Using SevenNet-l3i5 as implemented in SevenNet 0.13.0, the Debye temperature and formation energy were calculated for 7 crystals that contain cadmium. The results are shown below.

| crystal | structure | elastic Debye temperature (K) | formation energy (eV/atom) |
|---|---|---|---|
| CdAg2SnS4 | Ama2 | 192 | −0.36 |
| Cd4TeSeS2 | Cm | 178 | −0.57 |
| Mg4ZnCdO6 | Cm | 450 | −2.16 |
| MgZnCdO3 | Cm | 352 | −1.67 |
| HfTiCd2O6 | R3 | 424 | −2.37 |
| CdSnO3 | R32 | 351 | −1.39 |
| ZnCdSn2O6 | Cm | 301 | −1.42 |

The Debye temperature ranges from 178 K for Cd4TeSeS2 up to 450 K for Mg4ZnCdO6. If we order the crystals by Debye temperature, the formation energy mostly falls along the list. Not every pair follows this. Although CdAg2SnS4 has a higher Debye temperature than Cd4TeSeS2 (192 K against 178 K), its formation energy is higher (−0.36 eV/atom against −0.57 eV/atom).